Table of maximum instantaneous d-shell moment and maximum lasting d-shell moment for crystals of three elements

For 17 crystals of three elements, the table gives the maximum instantaneous d-shell moment and maximum lasting d-shell moment calculated with PBEsol+DMFT in w2dynamics. Structures used here come from an earlier relaxation with HSE06. The calculations assume a paramagnet at 600 K.

\begin{tabular}{lrr}
\hline
crystal & max. instantaneous moment of a d shell (μB) & max. lasting moment of a d shell (μB) \\
\hline
Zr3TiO8 (I-42m) & 1.2 & 0.00 \\
SrNiO3 (P6\_3mc) & 1.2 & 0.00 \\
AlGaRu (Fdd2) & 1.4 & 0.01 \\
TiPtGe (half-Heusler) & 1.6 & 0.03 \\
TiGeO4 (I-4) & 1.2 & 0.04 \\
NbCoSi (half-Heusler) & 1.7 & 0.06 \\
VAg3Te4 (P-43m) & 1.8 & 0.20 \\
MgVO3 (Cmcm) & 1.6 & 1.01 \\
CaNiO2 (Cmcm) & 1.9 & 1.79 \\
La2NiO4 (I4/mmm) & 1.9 & 1.82 \\
ZrCoO3 (R-3) & 2.9 & 2.88 \\
MgVO2 (C2/m) & 3.0 & 2.88 \\
Co2As2O7 (C2/m) & 2.9 & 2.92 \\
SrMnF6 (Fm-3m) & 3.1 & 2.94 \\
BiFeO3 (R3c) & 4.7 & 4.69 \\
Mn3CdTe4 (P-43m) & 4.8 & 4.83 \\
Mn2As2O7 (C2/m) & 4.9 & 4.87 \\
\hline
\end{tabular}

As a rule, a larger maximum instantaneous d-shell moment goes with a larger maximum lasting d-shell moment in this table, though not in every case. Not every pair follows this. For AlGaRu, the maximum instantaneous d-shell moment is larger than for TiGeO4 (1.4 μB against 1.2 μB), but the maximum lasting d-shell moment is smaller (0.01 μB against 0.04 μB).